**Calculated density of states near the Fermi level, degree of spin polarisation near the Fermi level and maximum atomic spin moment for crystals that contain oxygen**

This table reports the density of states near the Fermi level, degree of spin polarisation near the Fermi level and maximum atomic spin moment of 9 crystals that contain oxygen, calculated with PBE+D3(BJ) using the unnamed code.

\begin{tabular}{lrrrr}
\hline
crystal & structure & DOS within 0.2 eV of the Fermi level (states/eV per atom) & degree of spin polarisation (\%) & max. spin moment of an atom (μB) \\
\hline
VWO4 & P-6m2 & 0.31 & 61.43 & 0.4 \\
CuSnO2 & Imma & 0.40 & 11.23 & 0.4 \\
VBrO & Pmmn & 0.77 & 100.00 & 1.5 \\
Mg2CuHgO4 & R3m & 0.23 & 91.78 & 0.6 \\
VAuO2 & R-3m & 0.39 & 75.35 & 0.8 \\
VClO & Pmmn & 0.74 & 100.00 & 1.5 \\
RuWO4 & P-6m2 & 0.62 & 26.86 & 0.4 \\
FeCoO4 & P2/m & 0.60 & 85.60 & 1.9 \\
CoNiO4 & P2/m & 0.47 & 77.80 & 0.7 \\
\hline
\end{tabular}

In most cases, a higher degree of spin polarisation near the Fermi level goes together with a larger maximum atomic spin moment. One deviation concerns Mg2CuHgO4 and VAuO2, where the degree of spin polarisation near the Fermi level is higher for Mg2CuHgO4 (91.78 %, compared with 75.35 % for VAuO2) but the maximum atomic spin moment of Mg2CuHgO4 (0.6 μB) is smaller than that of VAuO2 (0.8 μB).